# Table of change in volume per atom and distance to the site's neighbours for aluminium-doped crystals that contain sulfur

The table lists change in volume per atom and distance to the site's neighbours for 11 aluminium-doped crystals that contain sulfur, all calculated with SevenNet-l3i5 in SevenNet.

```
crystal      crystal structure                                                                defect  change in volume (%)  mean distance to neighbours (Å)
Zn4CdTeS4                  R3m                                            Al-doped, cell of 30 atoms                  0.05                           2.4189
RuGeS                   Pmn2_1                                            Al-doped, cell of 24 atoms                 -0.27                           2.5023
Sn3Pb4Se5S2               Imm2                                            Al-doped, cell of 28 atoms                 -1.25                           2.6986
Hg2SeS                    P3m1                                            Al-doped, cell of 32 atoms                 -1.43                           2.4209
Cd2HgS3                   Imm2  Al-doped, −0.75% biaxial strain in the (001) plane, cell of 30 atoms                 -1.46                           2.2975
Ge2TeS                      Pm                                            Al-doped, cell of 32 atoms                 -1.62                           2.3053
Ga2HgS4                    I-4                                            Al-doped, cell of 35 atoms                 -1.65                           2.3101
Cr2CdS4                 spinel                                            Al-doped, cell of 28 atoms                 -1.86                           2.3168
Sn2SeS3                   Ima2                                            Al-doped, cell of 24 atoms                 -2.53                           2.4972
SnSeS                       C2                                            Al-doped, cell of 24 atoms                 -2.60                           2.5586
TiSn3SeS7                   Cm                                            Al-doped, cell of 24 atoms                 -2.91                           2.4615
```

- No clear relation between change in volume per atom and distance to the site's neighbours shows up in this table.
- Range of distance to the site's neighbours: from 2.2975 Å for Al-doped Cd2HgS3 up to 2.6986 Å for Al-doped Sn3Pb4Se5S2.
- Averaged over the 4 crystals that contain tin, the distance to the site's neighbours is 2.5540 Å. The remaining crystals average 2.3674 Å.